Computed substitution energy and change in volume per atom of molybdenum-doped crystals

For 9 molybdenum-doped crystals, the table reports the substitution energy and change in volume per atom. These are calculated values: MACE 0.3.16 was used with MACE-MPA-0 throughout.

| crystal | crystal structure | defect | substitution energy (eV) | change in volume (%) |
|---|---|---|---|---|
| Nb2VCN2 | P-6m2 | Mo-doped, cell of 24 atoms | 0.7 | 1.0 |
| Ru3Re | P6_3/mmc | Mo-doped, cell of 24 atoms | 0.0 | 0.4 |
| TaW3Si8 | P4/mmm | Mo-doped, cell of 24 atoms | −0.3 | 0.3 |
| WSi2 | I4/mmm | Mo-doped, −0.5% biaxial strain in the (001) plane, cell of 27 atoms | −0.4 | 0.0 |
| Ta2VC3 | Immm | Mo-doped, cell of 30 atoms | 1.3 | −0.3 |
| TaRu3 | Cu3Au type | Mo-doped, cell of 32 atoms | 0.7 | −0.5 |
| Zr5C3N2 | R-3m | Mo-doped, cell of 30 atoms | 2.3 | −1.3 |
| Hf2S | P6_3/mmc | Mo-doped, cell of 24 atoms | 1.7 | −1.5 |
| ZrTaB4 | P6/mmm | Mo-doped, cell of 24 atoms | 2.6 | −1.6 |

- The highest substitution energy in the table belongs to Mo-doped ZrTaB4, at 2.6 eV. The lowest belongs to Mo-doped WSi2, at −0.4 eV.
- In most cases, a crystal whose change in volume per atom is larger has a substitution energy that is lower, although there are exceptions.
- Compare Mo-doped Nb2VCN2 with Mo-doped WSi2. Although Mo-doped Nb2VCN2 has the larger change in volume per atom (1.0 %, against 0.0 % for Mo-doped WSi2), its substitution energy of 0.7 eV is higher than the −0.4 eV of Mo-doped WSi2.